### Volume per atom and effective electron mass in a set of crystals that contain potassium

The table below lists the volume per atom and effective electron mass of 7 crystals that contain potassium, all of which were calculated with PBEsol in CP2K 2026.2.

```
crystal        structure  volume per atom (Å³)  electron mass (mₑ)
KNbO3                R3m                  13.1                0.67
KHgSe               C2/m                  30.4                0.23
K4I3Cl             Pm-3m                  41.1                0.34
Rb2KNbO8           I-42m                  16.1                2.22
K2S         antifluorite                  33.2                0.35
KLiSn4Cl10          I422                  26.0                0.54
K2PdC2             P-3m1                  23.7                0.36
```

The two ends of the range of volume per atom are K4I3Cl, with the largest volume per atom of 41.1 Å³, and KNbO3, with the smallest volume per atom of 13.1 Å³. Crystals with a larger volume per atom tend to have a smaller effective electron mass, although this is a general tendency and not a strict rule. One exception can be seen when comparing K4I3Cl with KHgSe. Although K4I3Cl has the larger volume per atom (41.1 Å³ against 30.4 Å³), its effective electron mass of 0.34 mₑ is larger than that of KHgSe, which is 0.23 mₑ.